For 12 crystals of space group P6_3/mmc that contain carbon, lattice parameter c and formation energy were calculated with PBEsol using ABINIT 10.8.3. The results are listed below.

| crystal | c (Å) | formation energy (eV/atom) |
|---|---|---|
| Zr3C2 | 16.416 | -0.78 |
| Hf3C2 | 16.224 | -0.79 |
| Li2GeC | 15.656 | 0.74 |
| Ta3C2 | 15.500 | -0.39 |
| Ti2InC | 14.037 | -0.77 |
| Nb2GaC | 13.470 | -0.62 |
| Ti2GeC | 12.881 | -0.92 |
| Cr2AlC | 12.598 | -0.23 |
| Mo2GeC | 12.511 | -0.16 |
| Nb2AsC | 11.891 | -0.75 |
| Cr2GeC | 11.890 | -0.16 |
| Nb2PC | 11.543 | -0.90 |

Formation energy does not follow lattice parameter c in any clear way across this table. With almost equal lattice parameter c (15.656 Å, 15.500 Å), Li2GeC and Ta3C2 still differ in formation energy, at 0.74 eV/atom and -0.39 eV/atom. Mean formation energy is -0.12 eV/atom for the 4 crystals that contain germanium and -0.65 eV/atom for the rest.